Computed Debye temperature and formation energy for a set of crystals that contain bismuth

Listed below are Debye temperature and formation energy for 10 crystals that contain bismuth. None of the values is measured, since all come from PBEsol calculations in VASP.

| crystal | structure | elastic Debye temperature (K) | formation energy (eV/atom) |
|---|---|---|---|
| Rh2Bi | antifluorite | 223.6 | 0.17 |
| VFeBi | half-Heusler | 222.2 | 0.15 |
| B4BiP3 | Amm2 | 636.7 | 0.05 |
| Cu2SnBi | P-6m2 | 233.5 | 0.02 |
| GaInBiAs | Pmm2 | 189.1 | −0.04 |
| Au2Bi | cubic Laves | 163.8 | −0.07 |
| Mg3Bi | Cu3Au type | 203.2 | −0.14 |
| Bi4TeSeO4 | Cmmm | 245.1 | −1.01 |
| NaBiO3 | R3c | 399.5 | −1.19 |
| Cs2CuBiF6 | P4/mmm | 200.7 | −2.22 |

No systematic trend links the Debye temperature to the formation energy in this set. The formation energy ranges from −2.22 eV/atom for Cs2CuBiF6 to 0.17 eV/atom for Rh2Bi. Mg3Bi and Cs2CuBiF6 have nearly the same Debye temperature, 203.2 K and 200.7 K. Their formation energies differ clearly, at −0.14 eV/atom and −2.22 eV/atom.